Here we collect the electron affinity, band gap and ionisation energy of 14 films with (001) faces. Every value was calculated with HSE06@PBE, using GPAW. All calculations start from crystal structures relaxed with PBEsol.

\begin{tabular}{lrrrrr}
\hline
crystal & crystal structure & film & electron affinity (eV) & band gap (eV) & ionisation energy (eV) \\
\hline
In2O3(001) & C2/c & 10.6 Å & 4.8 & 2.80 & 7.566 \\
SnS2(001) & Fd-3m & 5.2 Å & 4.3 & 2.30 & 6.601 \\
ZnO(001) & rock salt & 19.2 Å & 3.9 & 2.59 & 6.530 \\
SiO2(001) & P4\_12\_12 & 21.1 Å & 3.7 & 5.75 & 9.474 \\
PbTe(001) & rock salt & 9.6 Å & 3.5 & 1.12 & 4.649 \\
Pb2P2S7(001) & C2 & 7.3 Å & 3.5 & 2.98 & 6.434 \\
HfGeO4(001) & I4\_1/a & 10.4 Å & 3.2 & 5.63 & 8.878 \\
AgAsO2(001) & C2 & 12.6 Å & 2.6 & 3.49 & 6.073 \\
RbAuTe(001) & Pmma & 21.6 Å & 2.5 & 1.35 & 3.826 \\
Na5Br2Cl3(001) & C2/m & 12.8 Å & 1.8 & 5.68 & 7.464 \\
ZrO2(001) & P4\_2/mnm & 6.5 Å & 1.8 & 5.93 & 7.708 \\
CaCl2(001) & – & 10 Å, Ca at the surface & 1.4 & 6.38 & 7.795 \\
CsCl(001) & rock salt & 10.3 Å & 0.9 & 5.92 & 6.808 \\
NaH(001) & rock salt & 7.2 Å & 0.8 & 4.05 & 4.869 \\
\hline
\end{tabular}

The band gap and the ionisation energy mostly go up together in this table: a larger band gap usually comes with a higher ionisation energy. NaH(001) goes against this: its band gap is larger than that of SnS2(001) (4.05 eV against 2.30 eV), yet its ionisation energy is lower (4.869 eV against 6.601 eV). The band gap ranges from 1.12 eV for PbTe(001) up to 6.38 eV for CaCl2(001).